**Films with (100) faces that contain aluminium and their calculated mean nearest-neighbour distance and surface energy**

Listed below are 18 films with (100) faces that contain aluminium together with their mean nearest-neighbour distance and surface energy. These quantities were computed at the PET-OMAD-S level, and UPET was used for all calculations.

```json
[
  {"crystal": "Al3Ga2Sb5(100)", "crystal structure": "C2", "film": "14.6 Å", "mean nearest-neighbour distance (Å)": 2.660, "surface energy (J/m²)": 0.82},
  {"crystal": "AlGa4P5(100)", "crystal structure": "I-4", "film": "4.4 Å", "mean nearest-neighbour distance (Å)": 2.331, "surface energy (J/m²)": 1.27},
  {"crystal": "GaAlAs2(100)", "crystal structure": "P-4m2", "film": "18.3 Å", "mean nearest-neighbour distance (Å)": 2.445, "surface energy (J/m²)": 0.71},
  {"crystal": "Al2Ga2InAs5(100)", "crystal structure": "I-4m2", "film": "4.1 Å", "mean nearest-neighbour distance (Å)": 2.435, "surface energy (J/m²)": 0.57},
  {"crystal": "NbAlO4(100)", "crystal structure": "C2/m", "film": "17.4 Å", "mean nearest-neighbour distance (Å)": 1.862, "surface energy (J/m²)": 1.49},
  {"crystal": "ZrAl3(100)", "crystal structure": "I4/mmm", "film": "10.0 Å", "mean nearest-neighbour distance (Å)": 2.801, "surface energy (J/m²)": 1.72},
  {"crystal": "Al3Cu4(100)", "crystal structure": "C2/m", "film": "12.7 Å", "mean nearest-neighbour distance (Å)": 2.504, "surface energy (J/m²)": 1.61},
  {"crystal": "AlGa(100)", "crystal structure": "C2/m", "film": "9.5 Å", "mean nearest-neighbour distance (Å)": 2.820, "surface energy (J/m²)": 0.68},
  {"crystal": "NbAl2Ru(100)", "crystal structure": "I-4m2", "film": "3.9 Å", "mean nearest-neighbour distance (Å)": 2.521, "surface energy (J/m²)": 1.73},
  {"crystal": "Al2Ga2InP5(100)", "crystal structure": "I-4m2", "film": "5.9 Å", "mean nearest-neighbour distance (Å)": 2.365, "surface energy (J/m²)": 0.93},
  {"crystal": "Sr2AlPd2(100)", "crystal structure": "Fdd2", "film": "5.1 Å", "mean nearest-neighbour distance (Å)": 2.680, "surface energy (J/m²)": 0.88},
  {"crystal": "AlCu3(100)", "crystal structure": "Pmmn", "film": "4.2 Å", "mean nearest-neighbour distance (Å)": 2.555, "surface energy (J/m²)": 1.50},
  {"crystal": "TiAl2Cu(100)", "crystal structure": "Pmn2_1", "film": "4.1 Å", "mean nearest-neighbour distance (Å)": 2.512, "surface energy (J/m²)": 1.68},
  {"crystal": "AlIn4As3P2(100)", "crystal structure": "C2", "film": "14.0 Å", "mean nearest-neighbour distance (Å)": 2.516, "surface energy (J/m²)": 0.85},
  {"crystal": "AlGa2SbP2(100)", "crystal structure": "I-4m2", "film": "8.1 Å", "mean nearest-neighbour distance (Å)": 2.391, "surface energy (J/m²)": 0.72},
  {"crystal": "InAlN2(100)", "crystal structure": "Pna2_1", "film": "14.4 Å", "mean nearest-neighbour distance (Å)": 1.921, "surface energy (J/m²)": 1.73},
  {"crystal": "Nb3Al8(100)", "crystal structure": "C2/m", "film": "4.6 Å", "mean nearest-neighbour distance (Å)": 2.675, "surface energy (J/m²)": 1.99},
  {"crystal": "Al4CuRh(100)", "crystal structure": "I422", "film": "12.1 Å", "mean nearest-neighbour distance (Å)": 2.496, "surface energy (J/m²)": 1.68}
]
```

The mean nearest-neighbour distance ranges from 1.862 Å for NbAlO4(100) to 2.820 Å for AlGa(100). No clear relation between the surface energy and the mean nearest-neighbour distance is apparent in this table. Although NbAlO4(100) and AlCu3(100) have nearly equal values of the surface energy, 1.49 J/m² and 1.50 J/m², the mean nearest-neighbour distance is 1.862 Å for NbAlO4(100) and 2.555 Å for AlCu3(100).